# Crystals of space group Pm: transverse speed of sound, mean nearest-neighbour distance, estimated Vickers hardness and Poisson's ratio

The table lists the transverse speed of sound, mean nearest-neighbour distance, estimated Vickers hardness and Poisson's ratio of 8 crystals of space group Pm, calculated with PBEsol in the unnamed plane-wave code.

| crystal | transverse speed of sound (km/s) | mean nearest-neighbour distance (Å) | estimated Vickers hardness (GPa) | Poisson's ratio |
|---|---|---|---|---|
| Si7Sn | 4.061 | 2.374 | 8 | 0.250 |
| GaIn3AsP3 | 2.631 | 2.468 | 5 | 0.283 |
| Al3Ga2InP6 | 3.617 | 2.370 | 7 | 0.270 |
| Ga6Sb2AsP3 | 2.904 | 2.414 | 6 | 0.245 |
| Ga7BP8 | 3.761 | 2.229 | 9 | 0.237 |
| Al7GaP8 | 4.175 | 2.364 | 7 | 0.279 |
| Al2In2As3P | 2.731 | 2.467 | 5 | 0.281 |
| AlGa5As3PN2 | 3.037 | 2.166 | 7 | 0.281 |

A larger mean nearest-neighbour distance is mostly accompanied by a lower estimated Vickers hardness in this table. One deviation concerns Si7Sn and Al7GaP8: with 2.374 Å against 2.364 Å, Si7Sn has the larger mean nearest-neighbour distance, yet its estimated Vickers hardness, 8 GPa, is higher than the 7 GPa of Al7GaP8. With 2.468 Å, the mean nearest-neighbour distance of GaIn3AsP3 is the largest in the set. With 2.166 Å, that of AlGa5As3PN2 is the smallest.